# Crystals of space group P-62m, calculated bulk modulus and maximum zone-centre phonon frequency without LO shift

The bulk modulus and maximum zone-centre phonon frequency without LO shift shown here for 14 crystals of space group P-62m are calculated values. MACE was used, with MACE-MPA-0 as the method.

| crystal | bulk modulus (GPa) | max. phonon at Γ, no LO shift (cm⁻¹) |
|---|---|---|
| BaLiP | 37.89 | 257 |
| CaAlCd | 40.17 | 222 |
| Sc10Si3Ge3 | 78.01 | 297 |
| CaCd5O6 | 96.60 | 409 |
| VGaP | 115.82 | 402 |
| ZrZnSi | 115.93 | 311 |
| Zr3Al3NiCu2 | 119.99 | 308 |
| Ni6Sn2P | 138.94 | 414 |
| GaFe6Ge2 | 153.46 | 264 |
| Ni6BAs2 | 180.46 | 437 |
| CoMoGe | 216.95 | 265 |
| VFeB | 218.22 | 476 |
| Ta2WN3 | 352.32 | 490 |
| Ta5NbN6 | 353.11 | 502 |

Crystals with a higher bulk modulus tend to have a higher maximum zone-centre phonon frequency without LO shift as well. GaFe6Ge2 and CaCd5O6 go against this. Although the bulk modulus of GaFe6Ge2 (153.46 GPa) is higher than that of CaCd5O6 (96.60 GPa), a lower maximum zone-centre phonon frequency without LO shift is obtained for GaFe6Ge2: 264 cm⁻¹ against 409 cm⁻¹. The tendency is also broken by CoMoGe and VGaP. With 216.95 GPa, the bulk modulus of CoMoGe is higher than the 115.82 GPa of VGaP, whereas its maximum zone-centre phonon frequency without LO shift of 265 cm⁻¹ is lower than the 402 cm⁻¹ of VGaP.